## The elastic constant C11, Debye temperature, longitudinal speed of sound and net spin moment per atom of crystals that contain chromium

This table gathers the elastic constant C11, Debye temperature, longitudinal speed of sound and net spin moment per atom of 10 crystals that contain chromium, all computed at the PBEsol level with the unnamed code.

```
crystal	C11 (GPa)	elastic Debye temperature (K)	longitudinal speed of sound (km/s)	net moment per atom (μB)
KCrS2 (R-3m)	123	413.57	5.834	0.750
TiCrCN (P4/mmm)	474	871.06	9.194	0.302
Na3CrBr6 (P-31c)	26	148.37	2.703	0.300
NaCrS2 (R-3m)	140	437.39	5.937	0.750
Na3CrI6 (P-31c)	20	108.94	2.210	0.300
MgCr2O4 (spinel)	250	621.40	7.996	0.857
Na3CrF6 (P-31c)	65	347.89	4.695	0.300
CsCrS2 (R-3m)	113	326.64	4.783	0.750
ZrCrN2 (P4/mmm)	471	722.08	8.186	0.712
TiCrSb2 (P-3m1)	142	330.75	4.884	0.475
```

A higher longitudinal speed of sound usually goes along with a higher elastic constant C11, although the pattern is not strict. The trend fails for KCrS2 against TiCrSb2: KCrS2 leads in longitudinal speed of sound (5.834 km/s against 4.884 km/s), but its elastic constant C11 is lower (123 GPa against 142 GPa). Of all the entries, TiCrCN shows the highest elastic constant C11 and Na3CrI6 the lowest: 474 GPa against 20 GPa. Those 4 crystals that contain sodium average 63 GPa in elastic constant C11, while the remaining ones average 262 GPa.